Mean nearest-neighbour distance and density of crystals of two elements

The following 10 crystals of two elements are listed with their mean nearest-neighbour distance and density, as calculated in the unnamed plane-wave code with r2SCAN. Mean atomic masses are taken from the formulas, not from the calculations.

| crystal | structure | mean nearest-neighbour distance (Å) | density (g/cm³) | mean atomic mass (u) |
|---|---|---|---|---|
| NiIr11 | P-6m2 | 2.68 | 21.47 | 181.09 |
| Cu5Pt | C2/m | 2.56 | 11.62 | 85.47 |
| Ga3Pt | Pm-3n | 2.57 | 10.73 | 101.06 |
| Cu2Sn | cubic Laves | 2.68 | 8.88 | 81.93 |
| CuO | rock salt | 2.09 | 7.20 | 39.77 |
| Ti2Ni | P-3m1 | 2.58 | 5.78 | 51.48 |
| NiSi2 | I4/mcm | 2.40 | 5.22 | 38.29 |
| RbIn | Fd-3m | 3.58 | 4.71 | 100.14 |
| TiC | zinc blende | 2.04 | 3.79 | 29.94 |
| Al7In | R-3m | 2.82 | 3.64 | 37.96 |

Crystals with a higher density mostly have a higher mean atomic mass as well. One exception: CuO, with density 7.20 g/cm³, has a mean atomic mass of 39.77 u, while RbIn, with density 4.71 g/cm³, has 100.14 u. So CuO has the higher density but its mean atomic mass is lower.

RbIn is less dense than CuO although its atoms are heavier. Its volume per atom is 35.29 Å³, against 9.17 Å³ for CuO. Since density is mean atomic mass divided by volume per atom, this accounts for the difference. Density: maximum 21.47 g/cm³ (NiIr11), minimum 3.64 g/cm³ (Al7In).